For 8 crystals of space group P-6m2 that contain lead, the maximum zone-centre phonon frequency without LO shift and density were calculated with MACE-MPA-0 using MACE 0.3.16 and are given below.

| crystal | max. phonon at Γ, no LO shift (cm⁻¹) | density (g/cm³) |
|---|---|---|
| Pt4GePb | 167.85 | 17.006 |
| HgOs4Pb | 182.85 | 19.406 |
| Ti4ZnPbC2 | 491.14 | 6.853 |
| RbPb2AsBr2 | 150.03 | 5.759 |
| Hf4ZnPbC2 | 439.01 | 12.229 |
| Zr4ZnPbC2 | 446.52 | 7.695 |
| Pb6TeSe4S | 189.46 | 6.309 |
| Sc2CdPbO6 | 580.45 | 5.960 |

The maximum zone-centre phonon frequency without LO shift shows no clear dependence on the density among these crystals. The density increases at every step of the series Ti4ZnPbC2 6.853 g/cm³, Zr4ZnPbC2 7.695 g/cm³, Hf4ZnPbC2 12.229 g/cm³, in which a single element moves down its group. With 19.406 g/cm³, the density of HgOs4Pb is the highest in the table. That of RbPb2AsBr2, 5.759 g/cm³, is the lowest.